The following table summarizes calculated band gaps for 14 crystals that contain zirconium. The calculations employed HSE06+D3(BJ) as implemented in VASP 6.6.1. The crystal structures entering these calculations had been optimized with r2SCAN+D3(BJ). Unlike the other columns, the mean atomic mass is determined by the formula alone and not by the calculations.

| crystal | structure | mean atomic mass (u) | band gap (eV) |
|---|---|---|---|
| ZrSeS | P2/m | 67.42 | 1.161 |
| ZrSi3S8 | C2/m | 36.00 | 1.018 |
| ZrTiSe4 | P2/m | 75.83 | 0.418 |
| ZrTeS2 | Pm | 70.74 | 0.000 |
| ZrTe3 | P2_1/m | 118.51 | 0.000 |
| ZrSn3Te8 | Cm | 122.35 | 0.000 |
| Zr2TeSeS2 | Pm | 75.52 | 0.231 |
| ZrSn3S8 | Cm | 58.65 | 1.103 |
| ZrTeSe2 | Pm | 94.19 | 0.000 |
| ZrSi3S8 | P-3m1 | 36.00 | 1.090 |
| ZrS2 | P6_3/mmc | 51.78 | 0.753 |
| ZrSnS4 | Cm | 56.36 | 0.947 |
| Zr2Te5S | Pm | 106.56 | 0.000 |
| Zr3TiSe8 | P-3m1 | 79.44 | 0.669 |

The data indicate an inverse tendency: where the band gap is larger, the mean atomic mass is mostly lower. This tendency is not without exceptions. Although ZrSeS has the larger band gap (1.161 eV against 1.018 eV for ZrSi3S8 (C2/m)), its mean atomic mass of 67.42 u is higher than that of ZrSi3S8 (C2/m), 36.00 u. Similarly, Zr3TiSe8 and ZrTeS2 depart from the trend: although the band gap of Zr3TiSe8 is larger (0.669 eV compared with 0.000 eV), its mean atomic mass is higher (79.44 u versus 70.74 u). For the 6 entries that contain tellurium, the mean band gap amounts to 0.038 eV, as against 0.895 eV for the rest.